Density and band gap for a set of crystals of space group C2/c that contain oxygen

All values in the table below are results of calculations with PBEsol in the unnamed code. They give the density and band gap of 11 crystals of space group C2/c that contain oxygen.

| crystal | density (g/cm³) | band gap (eV) |
|---|---|---|
| LiCo2O3 | 5.77 | 0.0 |
| AuO | 11.12 | 0.0 |
| VAg3O4 | 6.50 | 0.8 |
| KAgGeO3 | 4.86 | 0.9 |
| V2O5 | 4.26 | 1.3 |
| Na2Al3AgO6 | 4.64 | 2.1 |
| NaMgGaO3 | 3.91 | 2.2 |
| NaMgAlO3 | 2.98 | 2.5 |
| TaAlO4 | 8.01 | 3.3 |
| NaMgBO3 | 2.94 | 3.7 |
| YScSi2O7 | 3.73 | 4.5 |

Crystals with a larger band gap tend to have a lower density. A counterexample is provided by TaAlO4 and V2O5. The band gap is 3.3 eV for TaAlO4 and 1.3 eV for V2O5, so that of TaAlO4 is larger. The density is 8.01 g/cm³ for TaAlO4 and 4.26 g/cm³ for V2O5, so that of TaAlO4 is higher. Descending the group in the series NaMgBO3 3.7 eV, NaMgAlO3 2.5 eV, NaMgGaO3 2.2 eV, the band gap drops from each member to the next.

Band gaps calculated with PBEsol are usually smaller than measured ones.